## Progress table: lattice parameter c and volume per atom of crystals of space group Cmcm that contain nickel

The table below lists the lattice parameter c and volume per atom I have calculated so far for 6 crystals of space group Cmcm that contain nickel, using r2SCAN in GPAW.

| crystal | c (Å) | volume per atom (Å³) |
|---|---|---|
| NiP | 3.15 | 12.17 |
| TiNi | 3.97 | 13.53 |
| AlNi | 4.03 | 12.26 |
| ZrNi | 4.04 | 16.52 |
| HfNi | 4.05 | 16.02 |
| LaNiSi2 | 4.10 | 18.05 |

Among these results, NiP has the smallest lattice parameter c (3.15 Å) and LaNiSi2 the largest lattice parameter c (4.10 Å). I see a general tendency for a larger volume per atom to go with a larger lattice parameter c. The trend does not hold for TiNi and AlNi. Although the volume per atom of TiNi is larger (13.53 Å³ compared with 12.26 Å³), its lattice parameter c of 3.97 Å is smaller than the 4.03 Å of AlNi. The volume per atom of NiP, 12.17 Å³, is close to that of AlNi, 12.26 Å³. The lattice parameter c is not, since I get 3.15 Å and 4.03 Å.